Data on point defects in crystals that contain ruthenium: density of states near the Fermi level and defect formation energy

The values in this table are calculated density of states near the Fermi level and defect formation energy for 13 point defects in crystals that contain ruthenium, obtained with r2SCAN as implemented in GPAW.

```
crystal    crystal structure                                             defect  DOS within 0.4 eV of the Fermi level (states/eV per atom)  defect formation energy (eV)
Ru3Sb             Cu3Au type                Ru-on-Sb antisite, cell of 32 atoms                                                       1.32                         −2.15
AlAgRhRu               F-43m                Al-on-Ru antisite, cell of 32 atoms                                                       0.89                         −1.49
Al3Rh2Ru              P4/mmm                Rh-on-Ru antisite, cell of 24 atoms                                                       0.22                         −0.99
Ir5Ru3                  Amm2  Ru-on-Ir antisite (site 3 of 3), cell of 32 atoms                                                       0.98                         −0.14
Ru                       hcp                   H interstitial, cell of 37 atoms                                                       0.75                          0.36
Al2CoRu               P4/mmm                Al-on-Ru antisite, cell of 32 atoms                                                       0.40                          0.55
ZrRuP                  P-62m                 P-on-Ru antisite, cell of 27 atoms                                                       0.45                          1.30
NbRuO4                  Cmmm                       Ru vacancy, cell of 23 atoms                                                       0.56                          1.46
LaAl2Ru2B             P4/mmm                        B vacancy, cell of 23 atoms                                                       0.51                          1.86
LiZn2Ru              Heusler                       Zn vacancy, cell of 31 atoms                                                       0.53                          2.13
RuWO4                   Cmmm                 Ru-on-W antisite, cell of 24 atoms                                                       0.45                          2.51
RuC2                    Pmmn                        C vacancy, cell of 23 atoms                                                       0.47                          2.79
TaRu3             Cu3Au type                       Ta vacancy, cell of 31 atoms                                                       1.10                          4.50
```

Here the density of states near the Fermi level shows no consistent relation to the defect formation energy. The highest defect formation energy in the table belongs to the Ta vacancy in TaRu3, at 4.50 eV, and the lowest to the Ru-on-Sb antisite in Ru3Sb, at −2.15 eV.